The work function, band gap and surface energy of films that contain oxygen

This table covers 8 films that contain oxygen. For each, the work function, band gap and surface energy were computed with PBEsol. The unnamed code was used.

| crystal | crystal structure | film | work function (eV) | band gap (eV) | surface energy (J/m²) |
|---|---|---|---|---|---|
| TiO(100) | C2/m | 9.7 Å | 2.7 | 0.0 | 2.50 |
| NaCoO2(11-20) | R-3m | 7.2 Å | 3.3 | 0.0 | 1.80 |
| SrYCoO4(100) | I4mm | 7.4 Å | 3.3 | 0.0 | 1.17 |
| Mg2Sc6O(111) | Fm-3m | 15.6 Å | 3.9 | 0.0 | 1.27 |
| CoAgO2(11-20) | P6_3/mmc | 4.3 Å | 4.6 | 0.0 | 1.60 |
| IrO2(110) | I4_1/amd | 8.2 Å | 6.2 | 0.0 | 1.68 |
| AuO(110) | P2_1/c | 7.8 Å | 6.3 | 0.0 | 1.04 |
| RuO3(11-20) | P6_322 | 11.8 Å | 6.6 | 0.0 | 0.76 |

At the top of the range in surface energy stands TiO(100), with 2.50 J/m². At the bottom stands RuO3(11-20), with 0.76 J/m². The surface energy and the work function tend to move in opposite directions. A higher surface energy is mostly found with a smaller work function. One exception is IrO2(110) compared with SrYCoO4(100): IrO2(110) has the higher surface energy of the two (1.68 J/m² against 1.17 J/m²), yet its work function is larger (6.2 eV against 3.3 eV).